### Table: electron affinity, mean nearest-neighbour distance, minimum direct gap and ionisation energy of films that contain germanium

You'll find 9 films that contain germanium listed below together with their electron affinity, mean nearest-neighbour distance, minimum direct gap and ionisation energy, each calculated with PBEsol using VASP 6.6.1.

\begin{tabular}{lrrrrrr}
\hline
crystal & crystal structure & film & electron affinity (eV) & mean nearest-neighbour distance (Å) & minimum direct gap (eV) & ionisation energy (eV) \\
\hline
Ti2GeO6(001) & C2 & 11.9 Å & 3.635 & 1.74 & 3.4 & 7.1 \\
GeO2(001) & Pbcn & 4.8 Å & 4.905 & 1.75 & 3.4 & 8.3 \\
SiGeO4(100) & P-42\_1m & 6.5 Å & 5.478 & 1.76 & 3.0 & 8.5 \\
ZrGeO4(101) & I4\_1/a & 8.8 Å & 2.839 & 1.82 & 3.4 & 6.2 \\
MgGeN2(100) & Pna2\_1 & 5.5 Å & 3.434 & 1.83 & 1.6 & 5.0 \\
TiGeO4(010) & Cmmm & 6.4 Å & 6.099 & 1.84 & 1.8 & 7.9 \\
Li2ZnGeO4(010) & C2/m & 4.4 Å & 3.821 & 1.86 & 1.7 & 5.5 \\
CdGeSnO4(010) & – & 10 Å, Ge at the surface & 4.574 & 2.07 & 2.1 & 6.0 \\
TaGe2Sb(11-20) & R3m & 3.7 Å & 4.414 & 2.51 & 0.6 & 4.9 \\
\hline
\end{tabular}

On the whole, crystals with a larger minimum direct gap have a smaller mean nearest-neighbour distance, though not without exceptions. The trend breaks down for CdGeSnO4(010) and MgGeN2(100). Although CdGeSnO4(010) has the larger minimum direct gap of the two (2.1 eV and 1.6 eV), its mean nearest-neighbour distance is larger than that of MgGeN2(100) (2.07 Å and 1.83 Å).